# Volume per atom and density of crystals of two elements

I ran vdW-DF-C09 calculations in SIESTA on 18 crystals of two elements to get their volume per atom and density. The table gives the results.

```
crystal             volume per atom (Å³)  density (g/cm³)
BP (zinc blende)                    11.9              2.9
AlN (P-6m2)                         11.3              3.0
CrCl3 (R-3)                         20.9              3.1
SrBr2 (rutile)                      36.8              3.7
Al2Rh (P4/mmm)                      17.0              5.1
ZnO (zinc blende)                   11.8              5.7
In2O (Pn-3m)                        22.2              6.1
ZrN (NiAs type)                     11.9              7.3
TiPd (CsCl type)                    15.4              8.3
MoAs2 (I4/mmm)                      16.3              8.4
CoSb2 (Pnnm)                        20.0              8.4
FeSb2 (Pnnm)                        19.8              8.4
PbF2 (Pnma)                         15.6              8.7
PbO (P4/nmm)                        20.0              9.3
HfO2 (Pca2_1)                       11.0             10.6
TiTa (P-3m1)                        17.4             10.9
TaC (WC type)                       11.4             14.1
TaIr3 (Cu3Au type)                  14.7             21.3
```

The density and the volume per atom appear unrelated here. For the density I divide the mean atomic mass (in u) by the volume per atom (in Å³). The factor 1.6605 converts the result to g/cm³.